### Point defects in crystals that contain tin: maximum shift of a host atom, outward shift of the neighbours and defect formation energy

The table lists the maximum shift of a host atom, outward shift of the neighbours and defect formation energy of 10 point defects in crystals that contain tin, calculated with PET-OMat-S in UPET.

```
crystal     crystal structure                                                       defect  max. shift of a host atom (Å)  mean outward shift of neighbours (Å)  defect formation energy (eV)
MgSnAs2                 I-42d                                 As vacancy, cell of 31 atoms                          0.364                                −0.004                          1.57
PtSn2                fluorite                          Sn-on-Pt antisite, cell of 24 atoms                          0.162                                 0.162                          0.81
Re3SnTe4S4                R3m  Sn-on-Te antisite (next to 2 Re and 1 Sn), cell of 24 atoms                          0.205                                −0.011                          0.76
La2Ni2Sn               P4/mbm                                 Ni vacancy, cell of 29 atoms                          0.154                                 0.039                          0.31
Ge5Sn                    P3m1                   Ge vacancy (site 5 of 5), cell of 23 atoms                          0.455                                −0.423                          1.27
TiFe2Sn               Heusler                                 Sn vacancy, cell of 31 atoms                          0.433                                −0.433                          5.12
Sc2Au2GeSn              P-4m2                   Sc vacancy (site 1 of 2), cell of 23 atoms                          0.101                                 0.054                          2.99
SnSb2Te2S2               R-3m                                 Sb vacancy, cell of 27 atoms                          0.447                                −0.246                         −0.07
MgSnO3                    R-3                                 Mg vacancy, cell of 39 atoms                          0.166                                 0.138                          8.90
Sn4Se3S5                  R3m             Se-on-S antisite (site 3 of 3), cell of 24 atoms                          0.015                                 0.014                          0.04
```

No crystal in the table exceeds the maximum shift of a host atom of the Ge vacancy in Ge5Sn, which is 0.455 Å, and none falls below that of the Se-on-S antisite in Sn4Se3S5, which is 0.015 Å. There is a general tendency for the outward shift of the neighbours to be smaller where the maximum shift of a host atom is larger. Compare the Sn-on-Pt antisite in PtSn2 (maximum shift of a host atom 0.162 Å, outward shift of the neighbours 0.162 Å) with the Se-on-S antisite in Sn4Se3S5 (maximum shift of a host atom 0.015 Å, outward shift of the neighbours 0.014 Å). The maximum shift of a host atom is larger for the Sn-on-Pt antisite in PtSn2, but the outward shift of the neighbours is larger, contrary to the tendency. The tendency is also broken by the Mg vacancy in MgSnO3 and the Ni vacancy in La2Ni2Sn. Although the maximum shift of a host atom of the Mg vacancy in MgSnO3 is larger, at 0.166 Å against 0.154 Å, its outward shift of the neighbours of 0.138 Å is larger than the 0.039 Å of the Ni vacancy in La2Ni2Sn.

The defects are neutral, and their energies refer to atoms exchanged with the pure elements.